**Data set: point defects in crystals that contain tellurium and their distance to the site's neighbours and change in volume per atom**

The distance to the site's neighbours and change in volume per atom of 9 point defects in crystals that contain tellurium are given below. These values come from calculations with r2SCAN in VASP.

| crystal | crystal structure | defect | mean distance to neighbours (Å) | change in volume (%) |
|---|---|---|---|---|
| GeTe | R3m | As-doped, cell of 32 atoms | 2.8822 | -1.57 |
| GaAgTe2 | I-42d | Al-doped, cell of 32 atoms | 2.6345 | 0.04 |
| AgInTe2 | P-4m2 | Ga-doped, cell of 32 atoms | 2.6670 | -1.29 |
| Cd2TeSe | Pmn2_1 | 25% Bi | 2.8488 | 0.38 |
| Hf2TeS3 | Ima2 | Al-doped, cell of 24 atoms | 2.4366 | -2.26 |
| Cd4Te3Se | R3m | P-doped, cell of 32 atoms | 2.5287 | -1.00 |
| PbTe | rock salt | P-doped, cell of 32 atoms | 3.0159 | -1.58 |
| AlAgTe2 | I-42d | 12.5% Hg | 2.9590 | 1.71 |
| In2GeTe | I-42d | Sb-doped, cell of 32 atoms | 2.8344 | 2.16 |

The largest change in volume per atom in the table belongs to Sb-doped In2GeTe, at 2.16 %. The smallest belongs to Al-doped Hf2TeS3, at -2.26 %. Now we compare the change in volume per atom with the distance to the site's neighbours. In this table, no clear relation between them can be seen.